You'll find 9 crystals that contain magnesium listed below together with their band gap and effective hole mass, each calculated with PW91 using FLEUR. The structures had already been relaxed with PBE before any of these calculations.

<table>
<tr><th>crystal</th><th>structure</th><th>band gap (eV)</th><th>hole mass (mₑ)</th></tr>
<tr><td>MgF2</td><td>rutile</td><td>6.86</td><td>3.14</td></tr>
<tr><td>MgO</td><td>rock salt</td><td>4.49</td><td>0.86</td></tr>
<tr><td>Mg2SiGeO6</td><td>R3</td><td>4.42</td><td>2.24</td></tr>
<tr><td>MgTe</td><td>wurtzite</td><td>2.36</td><td>0.46</td></tr>
<tr><td>MgPbTeSe</td><td>R3m</td><td>0.57</td><td>0.27</td></tr>
<tr><td>MgH2</td><td>rutile</td><td>3.75</td><td>1.00</td></tr>
<tr><td>Mg3ZnSe4</td><td>P-43m</td><td>2.06</td><td>0.43</td></tr>
<tr><td>MgZn3Se4</td><td>P-43m</td><td>1.39</td><td>0.28</td></tr>
<tr><td>Ca2Mg4Bi3Sb</td><td>Cm</td><td>0.71</td><td>0.13</td></tr>
</table>

The table suggests that the effective hole mass tends to be larger in crystals whose band gap is larger, at least as a rule. MgO has a larger band gap than Mg2SiGeO6 (4.49 eV against 4.42 eV), but its effective hole mass, 0.86 mₑ, is smaller than that of Mg2SiGeO6, 2.24 mₑ. Although MgO and Mg2SiGeO6 share nearly the same band gap, 4.49 eV against 4.42 eV, the effective hole mass of MgO is 0.86 mₑ and that of Mg2SiGeO6 is 2.24 mₑ, a clear difference.